**Computed values for crystals that contain indium: density and volume per atom**

Calculated density and volume per atom are given for 15 crystals that contain indium. The calculations were done with PBE in VASP 6.6.1. It cannot be concluded from calculations of this kind that every crystal listed can be made. Some of them exist only on paper.

```
crystal            density (g/cm³)  volume per atom (Å³)
Al2InN3 (Pm)                   4.8                  12.3
Y2Sc2InN5 (R3m)                5.7                  13.1
MnIn2Ni (P4/mmm)               8.5                  16.7
GaInS3 (R-3)                   4.5                  20.8
AlGa2InS6 (Cm)                 3.8                  20.9
Ga2InP3 (Cm)                   4.2                  22.7
GdInAu (P-62m)                10.9                  23.8
In6Te2C3S (Cm)                 5.7                  24.6
AlIn2AsP2 (P3m1)               4.3                  25.4
AlGa3In2As6 (C2)               5.0                  25.5
Ga3In2As5 (Imm2)               5.2                  26.0
Al2InBSb4 (P3m1)               4.8                  28.7
In2TeS (Pmn2_1)                5.2                  31.1
AlIn6Sb3As4 (R3m)              5.2                  31.6
In7Te10 (R32)                  5.2                  39.2
```

No clear tendency links the volume per atom to the density in these data. The relation used here is simple. Density equals the mean atomic mass divided by the volume per atom. Masses in u and volumes in Å³ give g/cm³ after multiplication by 1.6605.